## Calculated lattice thermal conductivity at 300 K, Debye temperature, mean nearest-neighbour distance and maximum zone-centre phonon frequency without LO shift for crystals that contain phosphorus

Each row is one of 15 crystals that contain phosphorus. The lattice thermal conductivity at 300 K, Debye temperature, mean nearest-neighbour distance and maximum zone-centre phonon frequency without LO shift come from calculations with PET-OMAD-S. The program was UPET 0.3.1.

```
crystal            lattice thermal conductivity at 300 K (W/(m K))  elastic Debye temperature (K)  mean nearest-neighbour distance (Å)  max. phonon at Γ, no LO shift (cm⁻¹)
ScPO4 (I4_1/amd)                                             16.26                          720.8                                1.649                                1052.7
K4BeP2 (R-3m)                                                 1.06                          200.0                                2.720                                 859.6
BP (zinc blende)                                            448.56                          967.8                                1.957                                 791.9
BP (wurtzite)                                               433.18                          981.0                                1.953                                 788.4
Al2PN (Pmn2_1)                                               29.70                          597.2                                2.020                                 621.0
RuP2 (Pnnm)                                                  37.66                          582.0                                2.272                                 508.1
AlGa3InP5 (R3m)                                              29.37                          379.8                                2.372                                 439.2
AlGa2In2P5 (R3m)                                             27.04                          351.0                                2.405                                 433.2
Al2GaP3 (P3m1)                                               43.08                          464.8                                2.362                                 432.9
GaAlP2 (I-42d)                                               38.79                          446.0                                2.360                                 431.1
Al2InSbP2 (Cm)                                               17.98                          324.0                                2.439                                 429.0
Al6SbAs4P (P3m1)                                             23.59                          347.6                                2.456                                 412.0
Ga3In2P5 (R3m)                                               27.02                          335.4                                2.402                                 365.0
Ga3In2As2P3 (R3m)                                            15.43                          305.4                                2.424                                 354.1
InP (P4_2/mnm)                                               21.03                          240.8                                2.526                                 338.2
```

Here lattice thermal conductivity at 300 K and Debye temperature mostly rise together. A higher lattice thermal conductivity at 300 K usually comes with a higher Debye temperature. Compare AlGa3InP5 and ScPO4. AlGa3InP5 has the higher lattice thermal conductivity at 300 K, 29.37 W/(m K) against 16.26 W/(m K). But its Debye temperature, 379.8 K, is lower than the 720.8 K of ScPO4. Of all the crystals here, BP (zinc blende) has the highest lattice thermal conductivity at 300 K: 448.56 W/(m K). At the other end sits K4BeP2, with 1.06 W/(m K).